Calculated longitudinal speed of sound, minimum direct gap, Poisson's ratio and Debye temperature of crystals that contain rubidium

The table below lists the longitudinal speed of sound, minimum direct gap, Poisson's ratio and Debye temperature of 14 crystals that contain rubidium, as calculated with PBEsol in VASP.

```
crystal       structure  longitudinal speed of sound (km/s)  minimum direct gap (eV)  Poisson's ratio  elastic Debye temperature (K)
CsRbZrI6          F-43m                                 2.0                    1.649            0.283                            106
Rb2Te      antifluorite                                 2.5                    2.139            0.306                            118
Rb2PdBr6          Fm-3m                                 2.3                    0.439            0.286                            132
CsRbPt3S4          Fmm2                                 2.3                    1.562            0.331                            133
CsRbSnCl6         F-43m                                 2.5                    2.535            0.267                            149
CsRbMgSe2         P-4m2                                 3.1                    1.653            0.326                            162
RbSr2AsI2         P-6m2                                 3.1                    0.822            0.263                            172
Cs3RbCl4          Im-3m                                 2.9                    4.957            0.256                            173
RbInSe2            R-3m                                 3.5                    1.252            0.289                            208
RbAg2PS4          I-42m                                 3.9                    1.721            0.359                            217
RbPTeH2O3            Cm                                 3.2                    2.873            0.231                            244
Rb2MgC2O6          R-3m                                 4.8                    4.151            0.294                            368
RbAlO2            Fd-3m                                 6.4                    3.363            0.311                            441
RbLiTa2O6         Fm-3m                                 7.1                    2.127            0.251                            584
```

Looking down the column for longitudinal speed of sound, we find the highest value for RbLiTa2O6 (7.1 km/s) and the lowest for CsRbZrI6 (2.0 km/s). On the whole, the Debye temperature is higher where the longitudinal speed of sound is higher, though the tendency is not without exceptions. Not every pair fits, however. For Rb2Te and CsRbPt3S4 the longitudinal speed of sound is 2.5 km/s and 2.3 km/s, and the Debye temperature is 118 K and 133 K, so the higher longitudinal speed of sound here goes with the lower Debye temperature. If we separate the 4 crystals that contain oxygen from the rest, we find a mean longitudinal speed of sound of 5.4 km/s for them and of 2.8 km/s for the others.

It should be borne in mind that such calculations say nothing about whether each of these crystals can be prepared. Some are known only on paper.